We ran r2SCAN calculations in VASP for 10 crystals that contain strontium. The table shows the resulting mean nearest-neighbour distance and density. The column with mean atomic mass is not a result of the calculations. It follows directly from the formula.

\begin{tabular}{lrrrr}
\hline
crystal & structure & mean nearest-neighbour distance (Å) & mean atomic mass (u) & density (g/cm³) \\
\hline
Sr2CaMgC4O12 & Pm & 1.5075 & 23.98 & 3.40 \\
Sr2VIrO6 & I4/m & 2.0427 & 51.44 & 7.23 \\
BaSrZnWO6 & F-43m & 2.1288 & 57.02 & 7.25 \\
SrMoO3 & I4/mcm & 2.1506 & 46.31 & 6.11 \\
BaSrIrO4 & I4mm & 2.1722 & 68.74 & 7.78 \\
BaSrTaSnO6 & P4mm & 2.1946 & 62.06 & 7.35 \\
SrTiGa2Pt2 & Imm2 & 2.6598 & 110.85 & 9.40 \\
SrSn2PbSe6 & Imm2 & 2.7793 & 100.61 & 5.88 \\
SrCaCd4As4 & C2/m & 2.7927 & 87.70 & 5.80 \\
Sr3CaSe4 & Pm-3m & 3.1016 & 77.35 & 4.30 \\
\hline
\end{tabular}

Crystals with a higher mean atomic mass tend to have a larger mean nearest-neighbour distance as well. Compare SrTiGa2Pt2 (mean atomic mass 110.85 u, mean nearest-neighbour distance 2.6598 Å) with Sr3CaSe4 (mean atomic mass 77.35 u, mean nearest-neighbour distance 3.1016 Å). SrTiGa2Pt2 has the higher mean atomic mass, yet the smaller mean nearest-neighbour distance. Sr3CaSe4 has the largest mean nearest-neighbour distance in the table, with 3.1016 Å. Sr2CaMgC4O12 has the smallest mean nearest-neighbour distance, with 1.5075 Å. Keep in mind that some of these crystals exist only on paper. Calculations like these cannot tell whether all of them can be made.